Table of densities for crystals of two elements

For 11 crystals of two elements, the table gives the densities as calculated with PBE in VASP 6.6.1. The column of mean atomic mass follows from the chemical formula and was not calculated.

```
crystal  structure  density (g/cm³)  mean atomic mass (u)
Si5O         P-62m             2.62                    26
Rb4O         Im-3m             2.70                    72
KI           P2_13             3.23                    83
AlAs          Imm2             3.58                    51
Ti4C        P6/mmm             4.08                    41
B3As5        I-43m             5.74                    51
Sb4O        I4/mmm             6.06                   101
CdTe2         R-3m             6.75                   123
CsOs2        F-43m            12.20                   171
PtSn     NiAs type            12.47                   157
W3Ge2         R-3m            14.41                   139
```

- Of the crystals in the table, W3Ge2 has the highest density, 14.41 g/cm³, and Si5O the lowest density, 2.62 g/cm³.
- The density and the mean atomic mass mostly rise together: crystals with a higher density usually show a higher mean atomic mass.
- Ti4C and Rb4O go against this tendency: Ti4C has the higher density of the two (4.08 g/cm³ against 2.70 g/cm³), yet its mean atomic mass, 41 u, is lower than that of Rb4O, 72 u.
- The lower density of Rb4O despite its heavier atoms follows from its volume per atom, 44.00 Å³, compared with 16.57 Å³ for Ti4C.
- The tendency also fails for B3As5 and KI. Of the two, B3As5 has the higher density, at 5.74 g/cm³ against 3.23 g/cm³, while its mean atomic mass (51 u) is lower than that of KI (83 u).
- In KI the atoms weigh more on average than in B3As5, yet KI is less dense. The reason is the larger volume per atom, 42.74 Å³ as against 14.72 Å³.
- Taking the 3 crystals that contain oxygen as a group, their mean density is 3.79 g/cm³, against 7.81 g/cm³ for all others.